Calculated gap between filled and empty levels and maximum atomic spin moment for silicon-doped crystals

Below are the gap between filled and empty levels and maximum atomic spin moment of 7 silicon-doped crystals. They were calculated with GPAW, using PBE.

```
crystal    crystal structure                             defect  gap between filled and empty levels (eV)  max. spin moment of an atom (μB)
NiN2O6                  Pa-3         Si-doped, cell of 36 atoms                                       0.1                             1.607
Al2O3                    R-3         Si-doped, cell of 40 atoms                                       0.0                             0.339
AlBO3                   R-3c         Si-doped, cell of 40 atoms                                       0.9                             0.323
BN                         –  Si-doped, sheet, cell of 32 atoms                                       1.5                             0.250
MgAs2H4O8                P-1         Si-doped, cell of 30 atoms                                       0.3                             0.191
BAs                        –  Si-doped, sheet, cell of 32 atoms                                       0.3                             0.144
Y3BePS4                P-43m         Si-doped, cell of 36 atoms                                       0.0                             0.127
```

In these results, maximum atomic spin moment and gap between filled and empty levels did not appear to be related in any clear way. Averaged over the 3 crystals that contain boron, the gap between filled and empty levels was 0.9 eV. For the remaining crystals the mean was 0.1 eV.